## Point defects in crystals that contain germanium: distance to the site's neighbours and change in volume per atom

For 6 point defects in crystals that contain germanium, the distance to the site's neighbours and change in volume per atom were calculated with PET-MAD-S 1.6 in UPET 0.3.1, and the results are collected in the table.

| crystal | crystal structure | defect | mean distance to neighbours (Å) | change in volume (%) |
|---|---|---|---|---|
| SiGe | zinc blende | 3.7% Bi | 2.6693 | 1.564 |
| WGe | P2_13 | 12.5% P | 2.8196 | -1.324 |
| Ni4Pt3SiGe3 | P3m1 | 11.1% Sb | 2.6208 | 2.239 |
| Si4GeSn2C5 | Pm | Bi-doped, cell of 24 atoms | 2.5575 | 1.904 |
| Nb3Ge | Pm-3n | 12.5% Sb | 2.9459 | 1.007 |
| Ti2SiGe | P2_1/m | Zr-doped, cell of 32 atoms | 2.7054 | 1.300 |

As a rule, a larger change in volume per atom goes with a smaller distance to the site's neighbours, though the pattern is not strict. One counterexample is Ni4Pt3SiGe3 with 11.1% Sb, whose change in volume per atom of 2.239 % is larger than that of Bi-doped Si4GeSn2C5 (1.904 %), although its distance to the site's neighbours, 2.6208 Å, is larger than the 2.5575 Å of Bi-doped Si4GeSn2C5.